## Computed ionisation energy, electron affinity and minimum direct gap of selected sheets that contain molybdenum

The table lists the ionisation energy, electron affinity and minimum direct gap of 11 sheets that contain molybdenum, calculated with r2SCAN in VASP 6.6.1. The crystal structures had been relaxed with PBE+D3(BJ) before these calculations.

```
crystal                     form  ionisation energy (eV)  electron affinity (eV)  minimum direct gap (eV)
WMoTeSe3                2 layers                     4.6                     3.6                    1.316
MoTeSe                  4 layers                     5.0                     4.5                    1.391
Mo2SeS3                 2 layers                     5.8                     4.5                    1.625
MoSe2       parallel, Se over Se                     5.5                     4.0                    1.643
WMoSe4              single layer                     5.4                     3.7                    1.648
MoSeS               single layer                     5.7                     4.0                    1.777
WMoSe2S2            single layer                     5.7                     3.9                    1.798
MoS2      turned 180°, S over Mo                     5.6                     4.3                    1.867
WMoO4               single layer                     6.9                     5.6                    1.896
WMo3S8              single layer                     6.1                     4.1                    1.910
CdMoTeO6            single layer                     8.4                     4.8                    3.604
```

- The minimum direct gap and the ionisation energy tend to increase together: crystals with a larger minimum direct gap mostly have a higher ionisation energy.
- One exception is MoS2. Its minimum direct gap is larger than that of Mo2SeS3 (1.867 eV against 1.625 eV), but its ionisation energy, 5.6 eV, is lower than that of Mo2SeS3, 5.8 eV.
- Of all crystals in the table, CdMoTeO6 has the largest minimum direct gap, at 3.604 eV. WMoTeSe3 has the smallest, at 1.316 eV.